Calculated work function, density of states near the Fermi level and mean nearest-neighbour distance are given here for 14 films with (10-10) faces that contain titanium. The method is PBE, and the program is Quantum ESPRESSO.

```
crystal         crystal structure                     film  work function (eV)  DOS within 0.2 eV of the Fermi level (states/eV per atom)  mean nearest-neighbour distance (Å)
TiCrSe2(10-10)              P-3m1                   12.7 Å                 4.4                                                       0.50                                2.563
TiPdGe(10-10)               P-62m                   15.4 Å                 4.4                                                       0.76                                2.572
Ti4Ag(10-10)                    –  13 Å, Ag at the surface                 4.3                                                       1.03                                2.842
Ti4Co(10-10)                    –  13 Å, Co at the surface                 4.3                                                       1.18                                2.596
ZrTi2N3(10-10)              P-3m1                    8.0 Å                 4.0                                                       0.55                                2.033
TiAl(10-10)                 P-3m1                    7.7 Å                 4.0                                                       1.10                                2.750
Ti3Ta(10-10)                    –  11 Å, Ta at the surface                 3.9                                                       1.29                                2.625
Ti(10-10)                       –  13 Å, Ti at the surface                 3.9                                                       1.57                                2.846
Ti3Nb(10-10)                    –  11 Å, Nb at the surface                 3.8                                                       1.32                                2.626
ZrTiN2(10-10)                R-3m                    5.4 Å                 3.8                                                       0.56                                1.997
TiWN2(10-10)                P-3m1                    9.9 Å                 3.8                                                       0.37                                2.055
Ti3CoO2(10-10)                  –  10 Å, Co at the surface                 3.8                                                       0.38                                2.092
Ti3AgO2(10-10)                  –  10 Å, Ag at the surface                 3.6                                                       0.77                                2.104
Ti2O(10-10)                     –  10 Å, Ti at the surface                 3.6                                                       1.25                                2.081
```

The mean nearest-neighbour distance ranges from 1.997 Å for ZrTiN2(10-10) to 2.846 Å for Ti(10-10). In most pairs of crystals, the one with the higher density of states near the Fermi level also has the larger mean nearest-neighbour distance. Compare Ti2O(10-10) with TiPdGe(10-10). The density of states near the Fermi level of Ti2O(10-10) is higher: 1.25 states/eV per atom against 0.76 states/eV per atom. The mean nearest-neighbour distance of Ti2O(10-10) is smaller: 2.081 Å against 2.572 Å. Another departure from the tendency involves Ti3Ta(10-10) and Ti4Ag(10-10). Of the two, Ti3Ta(10-10) has the higher density of states near the Fermi level (1.29 states/eV per atom versus 1.03 states/eV per atom). Its mean nearest-neighbour distance is smaller, however, with 2.625 Å versus 2.842 Å for Ti4Ag(10-10).